Calculated quantities: distance to the site's neighbours and change in volume per atom. Set: 9 point defects in crystals that contain sodium. Method: r2SCAN. Program: VASP.

| crystal | crystal structure | defect | mean distance to neighbours (Å) | change in volume (%) |
|---|---|---|---|---|
| NaCu4S4 | P-3m1 | 25% Cl | 2.6354 | 11.418 |
| Na2TaO3 | C2/m | Cd-doped, cell of 36 atoms | 2.4281 | 2.112 |
| NaCdSb | Pnma | 25% Te | 3.2426 | 1.531 |
| NaPd3O4 | Pm-3n | Cd-doped, cell of 32 atoms | 2.4259 | 1.464 |
| NaCu2 | cubic Laves | Zn-doped, cell of 24 atoms | 2.5465 | 0.880 |
| NaReO4 | I4_1/a | 12.5% N | 1.7993 | 0.835 |
| NaCrS2 | R-3m | 25% P | 2.4874 | 0.171 |
| NaSn5 | P-42_1m | W-doped, cell of 24 atoms | 3.6223 | -1.371 |
| NaCa2TlI6 | Amm2 | Cl-doped, cell of 30 atoms | 3.0687 | -1.657 |

Of all entries, NaCu4S4 with 25% Cl has the largest change in volume per atom, 11.418 %, and Cl-doped NaCa2TlI6 the smallest, -1.657 %. No clear relation between distance to the site's neighbours and change in volume per atom is seen in this table.